For 9 crystals of space group Pm that contain nitrogen, the table gives the minimum direct gap, effective electron mass, volume per atom and electronic permittivity as calculated with r2SCAN in the unnamed plane-wave code.

| crystal | minimum direct gap (eV) | electron mass (mₑ) | volume per atom (Å³) | electronic relative permittivity |
|---|---|---|---|---|
| Ge5SnN8 | 2.06 | 0.23 | 13.002 | 5.00 |
| YAl2GaN4 | 3.18 | 0.27 | 12.425 | 5.30 |
| Si2Ge3SnN8 | 2.79 | 0.31 | 12.346 | 4.67 |
| Al2GaInN4 | 2.11 | 0.21 | 11.795 | 5.14 |
| ScAl2GaN4 | 3.88 | 0.33 | 11.603 | 5.11 |
| Si3Ge3N8 | 3.94 | 0.37 | 11.328 | 4.36 |
| Si5SnN8 | 3.71 | 0.52 | 11.300 | 4.29 |
| Si5GeN8 | 4.84 | 0.44 | 10.703 | 4.12 |
| GaAl3N4 | 4.15 | 0.29 | 10.648 | 4.47 |

The volume per atom ranges from 10.648 Å³ for GaAl3N4 to 13.002 Å³ for Ge5SnN8. In most cases, a crystal with a larger minimum direct gap has a smaller volume per atom. One exception is YAl2GaN4 compared with Al2GaInN4: a larger minimum direct gap (3.18 eV against 2.11 eV), but a larger volume per atom (12.425 Å³ against 11.795 Å³).